Below are calculated values for 13 crystals of four elements. The table gives the minimum direct gap and effective electron mass, computed with PBEsol in VASP 6.6.1. The structures used here were relaxed with PBE before these calculations were made. Unlike the other columns, the mean atomic mass was not calculated. It is taken from the formula.

| crystal | structure | minimum direct gap (eV) | mean atomic mass (u) | electron mass (mₑ) |
|---|---|---|---|---|
| Sc2SiGeO7 | Cm | 4.475 | 27.5 | 2.3 |
| MgHf2ZnO6 | R3 | 4.271 | 54.3 | 0.4 |
| Zr2TiSiO8 | I-4 | 3.339 | 32.2 | 2.4 |
| KScTi2O6 | Amm2 | 3.121 | 27.6 | 4.4 |
| CsKTeCl6 | F-43m | 2.803 | 56.9 | 0.7 |
| SrCaTi2O6 | Pmm2 | 2.320 | 31.9 | 0.6 |
| Cs2AgAsCl6 | Fm-3m | 2.250 | 66.1 | 0.3 |
| Si2GeSnO8 | Cmmm | 2.148 | 31.3 | 0.3 |
| BaSrTi2O6 | P4/mmm | 1.789 | 41.7 | 0.6 |
| SrCuBiO3 | Cmcm | 1.350 | 68.0 | 0.4 |
| AlGa2As2P | P3m1 | 0.717 | 57.9 | 0.1 |
| ZnCdGeO4 | Pmma | 0.613 | 44.9 | 0.2 |
| Zr2Fe2AsI | R3m | 0.540 | 82.7 | 0.4 |

Sc2SiGeO7 has the largest minimum direct gap in the table, 4.475 eV. Zr2Fe2AsI has the smallest, 0.540 eV. In general, a larger effective electron mass goes with a larger minimum direct gap. CsKTeCl6 and MgHf2ZnO6 break the tendency. With 0.7 mₑ, CsKTeCl6 has a larger effective electron mass than MgHf2ZnO6, which has 0.4 mₑ. Yet the minimum direct gap of CsKTeCl6, 2.803 eV, is smaller than that of MgHf2ZnO6, 4.271 eV.